The 19 crystals that contain carbon below are listed with their densities of states near the Fermi level, computed by WC in FLEUR MaX-R8.1. The atomic positions and cell shapes come from an earlier relaxation with PBEsol. Mean atomic mass: computed from the formula, independent of the calculations.

| crystal | structure | DOS within 0.2 eV of the Fermi level (states/eV per atom) | mean atomic mass (u) |
|---|---|---|---|
| MoC2 | P6_222 | 0.34 | 40 |
| V2CO | R-3m | 0.53 | 32 |
| HfTaC2 | R-3m | 0.28 | 96 |
| HfTi2C2 | P6_3/mmc | 0.42 | 60 |
| GeSn2C | P-4m2 | 0.11 | 81 |
| ZrHfCN | P3m1 | 0.31 | 74 |
| HfTi2CN2 | P-3m1 | 0.33 | 52 |
| TiTa2CN2 | P-3m1 | 0.40 | 75 |
| VWC | I-4m2 | 0.66 | 82 |
| Hf2TiC3 | Immm | 0.15 | 73 |
| TiNb2C3 | Immm | 0.33 | 45 |
| HfNb2CN2 | P-3m1 | 0.36 | 67 |
| TiCrSiC | R3m | 0.96 | 35 |
| La3TlC | Pm-3m | 0.72 | 127 |
| NbCd2C2 | Imm2 | 0.49 | 68 |
| HfC | rock salt | 0.14 | 95 |
| MoC | P6_3/mmc | 0.38 | 54 |
| HfTiC2 | P4/nmm | 0.15 | 63 |
| Ni6Si2C | P-62m | 0.29 | 47 |

Within this set, the mean atomic mass gives no useful indication of the density of states near the Fermi level. The density of states near the Fermi level is highest for TiCrSiC and lowest for GeSn2C, at 0.96 states/eV per atom and 0.11 states/eV per atom respectively.